We computed transverse speed of sound, longitudinal speed of sound, estimated Vickers hardness and elastic constant C12 with PET-OMAD-S in UPET 0.3.1 for 6 crystals that contain carbon, and the table gives the results.

| crystal | transverse speed of sound (km/s) | longitudinal speed of sound (km/s) | estimated Vickers hardness (GPa) | C12 (GPa) |
|---|---|---|---|---|
| SnC7 (P-43m) | 6.002 | 9.99 | 28.78 | 182.6 |
| SiC (wurtzite) | 7.610 | 11.97 | 28.11 | 112.8 |
| Si4SnC5 (I-4m2) | 5.879 | 9.59 | 22.27 | 34.1 |
| Si4GeCN8 (R3m) | 5.676 | 9.59 | 20.96 | 94.0 |
| Si7C (P3m1) | 4.760 | 8.38 | 8.50 | 59.8 |
| Si5Ge4C (R3m) | 3.537 | 6.26 | 7.35 | 55.4 |

Of all entries, SnC7 has the highest elastic constant C12, at 182.6 GPa, and Si4SnC5 the lowest, at 34.1 GPa. As a rule, crystals with a higher elastic constant C12 here also have a higher longitudinal speed of sound, though not every pair follows it. The tendency does not hold for Si7C compared with Si4SnC5. Although the elastic constant C12 of Si7C is higher, at 59.8 GPa against 34.1 GPa, its longitudinal speed of sound of 8.38 km/s is lower than the 9.59 km/s of Si4SnC5.